Listed here are 12 crystals that contain silicon with their minimum direct gaps. These are calculated values, obtained with mTASK in VASP 6.6.1, not measurements. The crystal structures were relaxed beforehand with HSE06, a different method from the one used for the values here. The mean atomic mass is not a result of the calculations. It follows directly from the chemical formula.

\begin{tabular}{lrrr}
\hline
crystal & structure & minimum direct gap (eV) & mean atomic mass (u) \\
\hline
Ag2SiTe3 & Cmc2\_1 & 1.5 & 104.4 \\
CdCuAgSiTe4 & I-4 & 1.2 & 102.8 \\
SiSn & P6\_3mc & 1.2 & 73.4 \\
SiSn & P-3m1 & 1.0 & 73.4 \\
Mg2SiSnAs4 & I-4 & 2.5 & 61.9 \\
Cd2Si2AsP3 & C2 & 2.3 & 56.1 \\
CdSiP2 & I-42d & 2.3 & 50.6 \\
SiGe & P6\_3mc & 1.7 & 50.4 \\
Cu2SiS3 & Cmc2\_1 & 2.4 & 41.9 \\
Zn2SiO4 & Cmmm & 3.6 & 31.8 \\
SiC & P6\_3mc & 4.3 & 20.0 \\
SiO2 & P6\_3/mmc & 9.1 & 20.0 \\
\hline
\end{tabular}

Broadly, the mean atomic mass moves against the minimum direct gap: a larger minimum direct gap mostly goes with a lower mean atomic mass. Compare Mg2SiSnAs4 with SiGe: the minimum direct gap of Mg2SiSnAs4 is larger (2.5 eV against 1.7 eV), while its mean atomic mass is higher (61.9 u against 50.4 u). This runs against the tendency. The minimum direct gap ranges from 1.0 eV for SiSn (P-3m1) to 9.1 eV for SiO2.